**Minimum direct gap and volume per atom in a set of crystals of space group P-4m2**

For 12 crystals of space group P-4m2, the minimum direct gap and volume per atom were obtained from PW91 calculations carried out with SIESTA, and the results are collected in the following table. Not every crystal considered here is necessarily one that can be made, because calculations of this kind do not show this, and some exist only on paper.

```
crystal       minimum direct gap (eV)  volume per atom (Å³)
Cs2Sn2Br3Cl3                     0.88                 38.99
HfSnO4                           1.55                 11.80
Ga2AsP                           0.73                 22.66
HfTiO4                           2.38                 10.74
Cs2Pb2Br3Cl3                     1.99                 41.02
GaInP2                           0.72                 23.98
Zn2TeS                           1.09                 24.27
HfGeO4                           0.74                 10.96
YGaN2                            1.66                 15.12
Cs2Ge2Br3Cl3                     0.91                 33.56
MgZnO2                           1.97                 12.32
Si3Sn                            0.52                 24.32
```

Among the crystals in the table, HfTiO4 has the largest minimum direct gap, at 2.38 eV, while Si3Sn has the smallest, at 0.52 eV. Within this set, the minimum direct gap does not follow the volume per atom in any recognizable way. Averaged over the 4 crystals that contain oxygen, the minimum direct gap is 1.66 eV. For the remaining crystals the average is 1.06 eV.